### Calculated minimum direct gap, electron affinity and ionisation energy of films with (10-10) faces

What follows is a table of 16 films with (10-10) faces with their minimum direct gap, electron affinity and ionisation energy, each value calculated with LDA in CP2K 2026.2. For the structures, I took the ones previously relaxed with PBE.

| crystal | crystal structure | film | minimum direct gap (eV) | electron affinity (eV) | ionisation energy (eV) |
|---|---|---|---|---|---|
| ZnO(10-10) | wurtzite | 14.2 Å | 0.8 | 5.44 | 6.24 |
| Ga6Sb3AsP2(10-10) | P31m | 6.2 Å | 0.9 | 4.77 | 5.20 |
| BP(10-10) | wurtzite | 8.3 Å | 1.8 | 4.67 | 5.41 |
| TiSiC2(10-10) | P6_3mc | 11.2 Å | 0.5 | 4.58 | 5.06 |
| GaN(10-10) | wurtzite | 8.4 Å | 1.6 | 4.57 | 6.03 |
| PbS(10-10) | P6_3mc | 10.7 Å | 0.6 | 4.56 | 5.20 |
| Al3In3Sb2AsP3(10-10) | P31m | 18.9 Å | 0.5 | 4.25 | 4.60 |
| Al5InN6(10-10) | P31m | 9.6 Å | 2.4 | 3.89 | 6.28 |
| Sc2InN3(10-10) | P-3m1 | 11.2 Å | 0.4 | 3.77 | 4.13 |
| Mg2Zn3SnSe3S3(10-10) | P31m | 6.0 Å | 1.5 | 3.75 | 5.05 |
| Si(10-10) | P6_3/mmc | 10.0 Å, H-capped | 0.8 | 3.72 | 4.54 |
| Mg6Te2SeS3(10-10) | P31m | 6.4 Å | 2.4 | 3.67 | 6.11 |
| Sc2AlN3(10-10) | P-3m1 | 5.4 Å | 1.8 | 3.56 | 5.31 |
| MgTe(10-10) | wurtzite | 4.0 Å | 2.8 | 3.36 | 6.09 |
| Na3Sb(10-10) | P6_3/mmc | 4.6 Å | 0.4 | 2.60 | 3.02 |
| SiC(10-10) | P6_3mc | 5.4 Å, H-capped | 3.2 | 1.87 | 5.07 |

The minimum direct gap and the ionisation energy broadly go together here, so that a larger minimum direct gap usually comes with a higher ionisation energy. Not every pair fits, though. SiC(10-10) has a minimum direct gap of 3.2 eV and ZnO(10-10) one of 0.8 eV, so SiC(10-10) is the one with the larger minimum direct gap, and still its ionisation energy of 5.07 eV is lower than the 6.24 eV of ZnO(10-10). Averaged over the 3 crystals that contain antimony, the ionisation energy is 4.27 eV, compared with 5.42 eV for the rest.